**Notes on maximum zone-centre phonon frequency without LO shift, density and minimum optical phonon frequency in crystals that contain silicon**

Calculated maximum zone-centre phonon frequency without LO shift, density and minimum optical phonon frequency for 11 crystals that contain silicon (PBEsol, the unnamed code).

| crystal | max. phonon at Γ, no LO shift (cm⁻¹) | density (g/cm³) | min. optical phonon at Γ (cm⁻¹) |
|---|---|---|---|
| CoPtSi2 (Pmc2_1) | 438.9 | 9.87 | 93.0 |
| HfNiRuSi2 (I-4m2) | 546.5 | 9.28 | 116.4 |
| TaNbSi2 (Immm) | 402.1 | 8.90 | -80.6 |
| MoSiGe (P4/nmm) | 400.0 | 7.75 | 155.0 |
| IrRuSi4 (P4/mmm) | 325.3 | 7.46 | 85.9 |
| Co2PtRuSi8 (Pmmm) | 403.7 | 6.39 | 80.2 |
| HfNiSi4 (R-3m) | 415.8 | 6.36 | 115.2 |
| Ti8Si5Ge3 (P2/m) | 385.9 | 5.23 | 53.7 |
| Si3GeSn2C4 (R3m) | 816.2 | 5.11 | 67.8 |
| TiSi (Pnma) | 464.6 | 4.35 | 170.8 |
| Si3Sn (Pm) | 486.5 | 3.63 | 45.8 |

Of all entries, CoPtSi2 shows the highest density (9.87 g/cm³) and Si3Sn the lowest (3.63 g/cm³). The maximum zone-centre phonon frequency without LO shift does not follow the density in any obvious way across these crystals.

The table gives imaginary frequencies as negative numbers. A structure with such a mode is not stable in this form.